**Calculated volume per atom, net spin moment per atom and band gap on the k-point mesh for crystals of space group R3m that contain aluminium**

Calculations with PBE+U, run in VASP 6.6.1, gave the volume per atom, net spin moment per atom and band gap on the k-point mesh of 12 crystals of space group R3m that contain aluminium, which are listed in the table. Gaps under 0.1 eV are given as zero. The mean atomic mass was taken from the chemical formula and was not calculated.

\begin{tabular}{lrrrr}
\hline
crystal & mean atomic mass (u) & volume per atom (Å³) & net moment per atom (μB) & gap on the k-point mesh (eV) \\
\hline
Ca3Gd2Al9 & 48.40 & 22.1 & 0.00 & 0.0 \\
Al3Fe2AgO8 & 30.61 & 10.6 & 0.00 & 0.4 \\
AlFe2O4 & 28.95 & 10.5 & 0.07 & 0.2 \\
Zn3CrAlO6 & 33.74 & 11.2 & 0.27 & 1.9 \\
GdMg16Al12 & 30.00 & 20.3 & 0.25 & 0.0 \\
Mg3AlFeO6 & 22.89 & 11.1 & 0.00 & 2.2 \\
Ba2Gd3Al9 & 70.66 & 23.9 & 1.59 & 0.0 \\
RbAl8Ni3O17 & 25.84 & 11.3 & 0.10 & 0.0 \\
KMnAl10O17 & 21.93 & 11.2 & 0.14 & 0.0 \\
V3AlPb4O13 & 57.93 & 12.7 & 0.00 & 1.3 \\
LiAl3Co2O8 & 23.84 & 9.5 & 0.14 & 1.0 \\
Ca3GdAl8 & 41.11 & 21.2 & 0.00 & 0.0 \\
\hline
\end{tabular}

The volume per atom ranged from 9.5 Å³ for LiAl3Co2O8 to 23.9 Å³ for Ba2Gd3Al9, so these two crystals had the smallest and the largest volume per atom in the set. Crystals with a higher mean atomic mass mostly had a larger volume per atom as well. The tendency did not hold for AlFe2O4 and KMnAl10O17. Although the mean atomic mass of AlFe2O4 was higher (28.95 u, compared with 21.93 u), its volume per atom came out smaller (10.5 Å³, compared with 11.2 Å³).